The formation energy and mean nearest-neighbour distance shown below were not measured but calculated, with SevenNet-l3i5 in SevenNet 0.13.0, for 13 crystals that contain sodium. We should keep in mind that the mean atomic mass is fixed by the formula and is therefore not a calculated result.

```
crystal,structure,formation energy (eV/atom),mean nearest-neighbour distance (Å),mean atomic mass (u)
NaNb2AgO6,R3,-2.09,2.02,41
NaAgBi2O6,R3,-0.88,2.20,64
NaAuO,P4/mmm,-0.71,2.19,79
NaTaAs2,R-3m,-0.45,2.75,88
Na3SbO3,I-43m,-1.57,2.17,34
Na4SeS,P4/mmm,-1.08,2.89,34
Na2LiSbO4,P-6m2,-1.31,2.08,30
NaLiO4,P2/m,-0.86,1.63,16
NaAgO,half-Heusler,-0.53,2.47,49
NaAg,Fd-3m,-0.05,3.06,65
NaS,CsCl type,-0.47,2.94,28
Na4Zn4Sb2AsP,I4mm,-0.36,2.77,59
K2NaAlF6,Fm-3m,-3.25,2.10,24
```

Of all the crystals listed, NaAg has the largest mean nearest-neighbour distance (3.06 Å) and NaLiO4 the smallest (1.63 Å). As a rule of thumb for this table, a higher formation energy mostly comes with a larger mean nearest-neighbour distance, even if not every pair of crystals follows it. An exception can be found in NaLiO4 and Na3SbO3. With −0.86 eV/atom, NaLiO4 has a higher formation energy than Na3SbO3 with −1.57 eV/atom, yet its mean nearest-neighbour distance (1.63 Å) is smaller than the mean nearest-neighbour distance of Na3SbO3 (2.17 Å). It is worth remembering that such calculations say nothing about whether each of these crystals can be produced, and a few of them exist only on paper.